Calculations with vdW-DF-C09 in SIESTA give the work function and mean nearest-neighbour distance of the 8 films with (110) faces collected in the table.

```
crystal         crystal structure                    film  work function (eV)  mean nearest-neighbour distance (Å)
CoSi2(110)                      –  9 Å, Si at the surface                 4.9                               2.3060
Co5Mo4Si6(110)                  –  9 Å, Mo at the surface                 4.8                               2.3099
V(110)                        bcc                  16.7 Å                 4.5                               2.5177
TiAl2Ag4W(110)                  –   8 Å, W at the surface                 4.4                               2.6873
V4Co5Si6(110)                   –   9 Å, V at the surface                 4.3                               2.2965
MoSi2(110)                 I4/mmm                  11.3 Å                 4.2                               2.5579
TiAlAg2(110)                    –  8 Å, Ti at the surface                 4.1                               2.7412
LiBi(110)                  P4/mmm                  16.5 Å                 3.7                               3.1123
```

As a rule, though not always, the crystals whose mean nearest-neighbour distance is larger are those whose work function is smaller. Compare Co5Mo4Si6(110) with V4Co5Si6(110). The mean nearest-neighbour distance of Co5Mo4Si6(110) is 2.3099 Å, that of V4Co5Si6(110) 2.2965 Å, and yet the work function of Co5Mo4Si6(110) (4.8 eV) is larger than that of V4Co5Si6(110) (4.3 eV). No crystal in the table exceeds CoSi2(110) in work function, which reaches 4.9 eV there, and none falls below LiBi(110), at 3.7 eV.